Computed density, mean nearest-neighbour distance and band gap across crystals of space group Cm that contain sulfur

The table below lists the density, mean nearest-neighbour distance and band gap of 14 crystals of space group Cm that contain sulfur. All values were calculated with LDA in SIESTA 5.4.2.

```
crystal      density (g/cm³)  mean nearest-neighbour distance (Å)  band gap (eV)
Mg4TeSe2S                3.2                                2.531           1.99
Mg2ZnCdS4                3.4                                2.383           2.22
Zn3SeS2                  4.7                                2.326           1.88
GaIn3S4                  4.7                                2.443           0.76
MgCd3Se2S2               4.8                                2.497           1.20
Ga4In2Se3S3              4.9                                2.411           0.80
Sn4TeSe2S5               5.1                                2.628           0.00
Cd4TeSe2S                5.7                                2.577           0.46
TaSbS4                   5.8                                2.463           0.00
Nb3WTeSe4S3              6.7                                2.497           0.00
VWMo2SO7                 6.7                                2.012           0.00
CdPbS2                   7.2                                2.742           0.76
WSeS                     8.8                                2.437           0.87
PtIrTe2S2                9.9                                2.480           0.00
```

In this table the mean nearest-neighbour distance and the band gap show no clear relation to each other. Of all entries, CdPbS2 has the largest mean nearest-neighbour distance (2.742 Å) and VWMo2SO7 has the smallest mean nearest-neighbour distance (2.012 Å).